## Table of density, mean nearest-neighbour distance and band gap for crystals of space group I-4m2 that contain phosphorus

Here we collect the density, mean nearest-neighbour distance and band gap of 9 crystals of space group I-4m2 that contain phosphorus. The values come from calculations with LDA, run in GPAW. The mean atomic mass is not a calculated result. It follows from the formula. Band gaps calculated with LDA are usually smaller than measured ones.

```
crystal    density (g/cm³)  mean nearest-neighbour distance (Å)  band gap (eV)  mean atomic mass (u)
In3SbP2                5.4                                2.578           0.00                    88
Ga3Sb2P                5.4                                2.505           0.16                    81
GaIn2AsP2              5.1                                2.466           0.41                    73
CeFeRuP2               8.2                                2.421           0.00                    72
Ga3As2P                5.0                                2.401           0.85                    65
Al2InAsP2              3.8                                2.404           1.38                    51
Lu2VPO8                6.6                                1.716           3.23                    47
Ga2BP3                 4.0                                2.186           0.46                    41
Sc2AsPO8               4.2                                1.702           4.33                    27
```

Crystals with a larger mean nearest-neighbour distance mostly have a higher mean atomic mass as well. Al2InAsP2 and Ga3As2P break the pattern. The mean nearest-neighbour distance is 2.404 Å for Al2InAsP2 and 2.401 Å for Ga3As2P. The mean atomic mass is 51 u for Al2InAsP2 and 65 u for Ga3As2P, so that of Al2InAsP2 is lower. The smallest mean nearest-neighbour distance belongs to Sc2AsPO8 (1.702 Å). The largest belongs to In3SbP2 (2.578 Å).